The table lists the band gaps of 18 crystals of space group Pm, calculated with LDA in GPAW 26.7.0 with local orbitals. Structural relaxation had been carried out separately, with rev-vdW-DF2. No calculation is needed for the mean atomic mass, which follows from the formula.

| crystal | mean atomic mass (u) | band gap (eV) |
|---|---|---|
| WMoSeS3 | 75.8 | 0.88 |
| W4Te3Se5 | 126.1 | 0.84 |
| Ge4Se3S | 69.9 | 0.72 |
| Mo4Te3Se5 | 96.8 | 0.70 |
| Ge3SnSe3S | 75.7 | 0.62 |
| Ge3SnSe4 | 81.6 | 0.55 |
| Ge8Te2Se5S | 78.9 | 0.44 |
| Sn8Te2Se5S | 102.0 | 0.44 |
| ZrPtSe2S2 | 84.7 | 0.32 |
| Pb8Te2Se5S | 146.2 | 0.28 |
| Ge2Pb2TeSe3 | 115.5 | 0.27 |
| Ge2SeS | 64.1 | 0.23 |
| Mn2Ge2TeSe3 | 77.5 | 0.00 |
| MgPbSeS | 85.6 | 0.00 |
| Cd4Te2SeS | 102.0 | 0.00 |
| Cu2Ge2TeSe3 | 79.6 | 0.00 |
| Sn4Te3Se5 | 104.4 | 0.00 |
| Mn2TeSeS2 | 63.4 | 0.00 |

In this table, the band gap and the mean atomic mass show no clear connection.